## Calculated lattice parameter a, formation energy, Fermi velocity and density of crystals of the NiAs type

The following table contains lattice parameter a, formation energy, Fermi velocity and density for 8 crystals of the NiAs type. The values were calculated with Quantum ESPRESSO 7.5 at the PBE+D3(BJ) level.

```
crystal  a (Å)  formation energy (eV/atom)  mean Fermi velocity (×10⁵ m/s)  density (g/cm³)
HgS       3.84                       -0.04                           4.294             9.13
CuSe      3.81                       -0.05                           5.688             7.24
InS       3.82                       -0.49                           7.186             5.49
InSe      3.99                       -0.43                           7.843             6.45
BiSe      3.83                       -0.17                           7.994             8.97
CdAu      4.31                       -0.09                          11.230            11.70
AuSn      4.35                       -0.18                          11.386            11.43
AuHg      4.37                        0.04                          11.575            14.57
```

Of all entries, the Fermi velocity is highest for AuHg (11.575 ×10⁵ m/s) and lowest for HgS (4.294 ×10⁵ m/s). Crystals with a larger lattice parameter a tend to have a higher Fermi velocity as well. An exception is formed by HgS and InS: the lattice parameter a of HgS (3.84 Å) is larger than that of InS (3.82 Å), yet its Fermi velocity (4.294 ×10⁵ m/s) is lower than that of InS (7.186 ×10⁵ m/s). For the 3 crystals that contain gold, the Fermi velocity averages 11.397 ×10⁵ m/s, whereas the remaining crystals average 6.601 ×10⁵ m/s.